Density of states near the Fermi level and maximum atomic spin moment of crystals that contain nitrogen

Calculated values of the density of states near the Fermi level and maximum atomic spin moment for 10 crystals that contain nitrogen are summarized below. The calculations used PBE as implemented in VASP.

```
crystal	structure	DOS within 0.2 eV of the Fermi level (states/eV per atom)	max. spin moment of an atom (μB)
Fe3CoN	R3m	1.1	2.0
Mn6NiIrN2	Fm-3m	1.1	2.7
AlFe6SbN2	Fm-3m	1.0	1.8
Mn2GaCoN	P4/mmm	0.9	1.5
V3Mn3Ga2N2	P-4m2	0.9	2.2
Ta2MoN3	P-62m	0.6	0.3
Mn2BrN	R-3m	0.6	2.7
Hf2RuSiN4	Pmmm	0.4	0.6
ZrTiCrN3	P3m1	0.4	2.3
ZrHfCrN3	P3m1	0.3	2.1
```

Taking only the 4 crystals that contain manganese, the mean maximum atomic spin moment comes to 2.3 μB. Over all other entries it is 1.5 μB. The data give no clear sign that the maximum atomic spin moment depends on the density of states near the Fermi level.